Table of maximum shift of a host atom, defect formation energy and outward shift of the neighbours for aluminium vacancies in crystals that contain arsenic

For each of 16 aluminium vacancies in crystals that contain arsenic, the table gives maximum shift of a host atom, defect formation energy and outward shift of the neighbours. Values are results of PET-OMat-S calculations carried out with UPET.

<table>
<tr><th>crystal</th><th>crystal structure</th><th>defect</th><th>max. shift of a host atom (Å)</th><th>defect formation energy (eV)</th><th>mean outward shift of neighbours (Å)</th></tr>
<tr><td>AlInAsP</td><td>R3m</td><td>Al vacancy, −1.5% biaxial strain in the (0001) plane, cell of 27 atoms</td><td>2.20</td><td>1.66</td><td>-0.596</td></tr>
<tr><td>AlB3As2P2</td><td>R3m</td><td>Al vacancy, cell of 31 atoms</td><td>0.34</td><td>1.69</td><td>-0.268</td></tr>
<tr><td>Al3In2SbAs4</td><td>Cm</td><td>Al vacancy (site 1 of 3), cell of 29 atoms</td><td>2.18</td><td>1.84</td><td>-0.496</td></tr>
<tr><td>AlB2Sb2As</td><td>P3m1</td><td>Al vacancy, cell of 23 atoms</td><td>0.26</td><td>2.26</td><td>-0.216</td></tr>
<tr><td>AlIn2SbAs2</td><td>Imm2</td><td>Al vacancy, cell of 29 atoms</td><td>0.46</td><td>2.49</td><td>-0.283</td></tr>
<tr><td>AlInSbAs</td><td>P3m1</td><td>Al vacancy (next to 4 As), cell of 35 atoms</td><td>0.24</td><td>3.10</td><td>0.107</td></tr>
<tr><td>Al3SbAs2</td><td>P3m1</td><td>Al vacancy (site 3 of 6), cell of 35 atoms</td><td>0.50</td><td>3.26</td><td>-0.164</td></tr>
<tr><td>Ga3AlAs4</td><td>Cm</td><td>Al vacancy, +1% biaxial strain in the (001) plane, cell of 31 atoms</td><td>0.24</td><td>3.37</td><td>-0.230</td></tr>
<tr><td>Al5SbAs3P</td><td>R3m</td><td>Al vacancy (next to 4 As), cell of 39 atoms</td><td>0.24</td><td>3.39</td><td>-0.138</td></tr>
<tr><td>Al4InAs2P3</td><td>R3m</td><td>Al vacancy (site 1 of 4), cell of 39 atoms</td><td>0.35</td><td>3.81</td><td>-0.129</td></tr>
<tr><td>Al5GaAs6</td><td>Pmm2</td><td>Al vacancy (site 2 of 3), cell of 23 atoms</td><td>0.26</td><td>3.81</td><td>-0.115</td></tr>
<tr><td>Al3GaAsP3</td><td>Cm</td><td>Al vacancy (next to 2 As and 2 P), −1% biaxial strain in the (001) plane, cell of 31 atoms</td><td>0.51</td><td>4.04</td><td>-0.298</td></tr>
<tr><td>AlGa3AsP3</td><td>R3m</td><td>Al vacancy, cell of 31 atoms</td><td>0.35</td><td>4.21</td><td>-0.106</td></tr>
<tr><td>Al3As2P</td><td>Cm</td><td>Al vacancy (site 4 of 6), cell of 35 atoms</td><td>0.19</td><td>4.31</td><td>-0.108</td></tr>
<tr><td>Al3In2As3P2</td><td>R3m</td><td>Al vacancy (next to 1 As and 3 P), cell of 29 atoms</td><td>0.26</td><td>4.33</td><td>0.031</td></tr>
<tr><td>Al8As5P3</td><td>R3m</td><td>Al vacancy (site 3 of 8), cell of 47 atoms</td><td>0.12</td><td>4.88</td><td>-0.008</td></tr>
</table>

The maximum shift of a host atom and the outward shift of the neighbours broadly move in opposite directions: a larger maximum shift of a host atom usually comes with a smaller outward shift of the neighbours. The Al vacancy in AlGa3AsP3 and the Al vacancy in Ga3AlAs4 do not follow this tendency. The Al vacancy in AlGa3AsP3 has the larger maximum shift of a host atom (0.35 Å against 0.24 Å), but its outward shift of the neighbours (-0.106 Å) is larger than that of the Al vacancy in Ga3AlAs4 (-0.230 Å).

At the upper end of the maximum shift of a host atom range is the Al vacancy in AlInAsP with 2.20 Å. At the lower end is the Al vacancy in Al8As5P3 with 0.12 Å. The mean maximum shift of a host atom is 0.95 Å over the 6 crystals that contain indium and 0.30 Å over all other entries.

Energies are for neutral defects, with the pure elements as the source and sink of exchanged atoms.